# Computed surface energy and mean nearest-neighbour distance across films that contain sulfur

Using SevenNet 0.13.0 with SevenNet-0, we obtained the surface energy and mean nearest-neighbour distance of 19 films that contain sulfur, listed below.

<table>
<tr><th>crystal</th><th>crystal structure</th><th>film</th><th>surface energy (J/m²)</th><th>mean nearest-neighbour distance (Å)</th></tr>
<tr><td>PbSO3(010)</td><td>P2_1/m</td><td>10.8 Å</td><td>0.276</td><td>1.74</td></tr>
<tr><td>Al2In2S5O(100)</td><td>C2</td><td>18.1 Å</td><td>0.371</td><td>2.23</td></tr>
<tr><td>ZnAsS(010)</td><td>Pnma</td><td>3.7 Å</td><td>0.260</td><td>2.29</td></tr>
<tr><td>Zn3HgS4(010)</td><td>Cm</td><td>3.9 Å</td><td>0.225</td><td>2.30</td></tr>
<tr><td>GaCuSeS(010)</td><td>Cc</td><td>15.4 Å</td><td>0.356</td><td>2.31</td></tr>
<tr><td>AlInS3(11-20)</td><td>R3c</td><td>9.4 Å</td><td>0.238</td><td>2.34</td></tr>
<tr><td>Mg2ZnCdS4(11-20)</td><td>R-3m</td><td>3.7 Å</td><td>0.201</td><td>2.36</td></tr>
<tr><td>Mg2Zn3Se2S3(11-20)</td><td>R3m</td><td>5.9 Å</td><td>0.450</td><td>2.36</td></tr>
<tr><td>MgMnS2(010)</td><td>Cm</td><td>7.3 Å</td><td>0.306</td><td>2.39</td></tr>
<tr><td>MgS(10-10)</td><td>P6_3mc</td><td>6.9 Å</td><td>0.595</td><td>2.39</td></tr>
<tr><td>MgCd2S3(11-20)</td><td>P3m1</td><td>4.1 Å</td><td>0.352</td><td>2.44</td></tr>
<tr><td>Li2S(110)</td><td>antifluorite</td><td>16.1 Å</td><td>0.445</td><td>2.44</td></tr>
<tr><td>BaAg2SnS4(010)</td><td>I222</td><td>3.6 Å</td><td>0.191</td><td>2.50</td></tr>
<tr><td>CdHgS2(11-20)</td><td>R3m</td><td>8.4 Å</td><td>0.233</td><td>2.50</td></tr>
<tr><td>ScS(001)</td><td>rock salt</td><td>12.9 Å</td><td>0.473</td><td>2.56</td></tr>
<tr><td>Cd5Te4S(11-20)</td><td>R3m</td><td>4.5 Å</td><td>0.118</td><td>2.69</td></tr>
<tr><td>ThS(110)</td><td>rock salt</td><td>10.0 Å</td><td>0.815</td><td>2.81</td></tr>
<tr><td>NaBiSeS(100)</td><td>Pmn2_1</td><td>8.4 Å</td><td>0.249</td><td>2.82</td></tr>
<tr><td>Pb2SeS(11-20)</td><td>R-3m</td><td>6.4 Å</td><td>0.448</td><td>2.87</td></tr>
</table>

Here the surface energy and the mean nearest-neighbour distance appear largely unrelated. Pb2SeS(11-20) shows the largest mean nearest-neighbour distance in the table, at 2.87 Å, while PbSO3(010) shows the smallest, at 1.74 Å.